# Crystals of the NiAs type, calculated formation energy and lattice parameter c

The table lists the formation energy and lattice parameter c of 12 crystals of the NiAs type, as calculated with MACE-MPA-0 in MACE.

| crystal | formation energy (eV/atom) | c (Å) |
|---|---|---|
| GaN | 0.0194 | 5.02 |
| NbC | -0.4782 | 5.24 |
| NbRu | 0.1621 | 5.52 |
| CuSe | -0.0642 | 5.55 |
| MoC | -0.0234 | 5.72 |
| WC | -0.0349 | 5.76 |
| MnSb | -0.0620 | 5.81 |
| VS | -0.8612 | 5.98 |
| NbP | -0.9465 | 6.59 |
| MoS | -0.1323 | 7.21 |
| GdAs | -1.3537 | 7.22 |
| PbS | -0.4879 | 7.30 |

Among the listed crystals, the formation energy is highest for NbRu, at 0.1621 eV/atom, and lowest for GdAs, at -1.3537 eV/atom. In general, the lattice parameter c is smaller where the formation energy is higher. An exception is found for WC and NbC: the formation energy of WC is higher (-0.0349 eV/atom against -0.4782 eV/atom), yet its lattice parameter c is larger (5.76 Å against 5.24 Å). A further exception is seen for MoS and VS, where MoS has the higher formation energy (-0.1323 eV/atom vs. -0.8612 eV/atom) while its lattice parameter c, 7.21 Å, is larger than that of VS, 5.98 Å.